Fermi velocity, density of states near the Fermi level and mean nearest-neighbour distance of crystals that contain aluminium

The table lists Fermi velocity, density of states near the Fermi level and mean nearest-neighbour distance for 6 crystals that contain aluminium, all computed with vdW-DF3-opt1 in Quantum ESPRESSO.

| crystal | structure | mean Fermi velocity (×10⁵ m/s) | DOS within 0.2 eV of the Fermi level (states/eV per atom) | mean nearest-neighbour distance (Å) |
|---|---|---|---|---|
| HfAlNi2 | Heusler | 3.9 | 0.7 | 2.615 |
| LaAlGa | P-6m2 | 4.0 | 0.6 | 2.784 |
| TaAlNi2 | Heusler | 3.6 | 0.6 | 2.570 |
| AlAs | rock salt | 7.4 | 0.4 | 2.639 |
| AlNi | CsCl type | 7.5 | 0.4 | 2.483 |
| LaAlGe | P-6m2 | 3.9 | 0.2 | 2.749 |

At 2.784 Å, the mean nearest-neighbour distance of LaAlGa is the largest here. The mean nearest-neighbour distance of AlNi, 2.483 Å, is the smallest. I see no consistent link between the density of states near the Fermi level and the mean nearest-neighbour distance in these data.